Below are 7 crystals of space group P-3m1 that contain fluorine, each with its formation energy, density and band gap as calculated with PBEsol in VASP.

| crystal | formation energy (eV/atom) | density (g/cm³) | band gap (eV) |
|---|---|---|---|
| Ag8O3F | -0.19 | 9.30 | 0.0 |
| Ag8OF3 | -0.52 | 9.13 | 0.0 |
| Na2PtF6 | -2.02 | 5.24 | 2.3 |
| Li2AgHF2 | -1.42 | 4.48 | 0.0 |
| Rb2SnF6 | -2.76 | 4.42 | 5.3 |
| Cs2TiF6 | -3.31 | 4.35 | 5.0 |
| K2SnF6 | -2.75 | 3.72 | 5.3 |

Of all entries, Ag8O3F reaches the highest formation energy (-0.19 eV/atom), while Cs2TiF6 shows the lowest (-3.31 eV/atom). The table shows a tendency for the density to increase along with the formation energy. The tendency does not hold between Li2AgHF2 and Na2PtF6: the formation energy is -1.42 eV/atom for Li2AgHF2 and -2.02 eV/atom for Na2PtF6, but the density is 4.48 g/cm³ for Li2AgHF2 and 5.24 g/cm³ for Na2PtF6, so Li2AgHF2 has the lower density.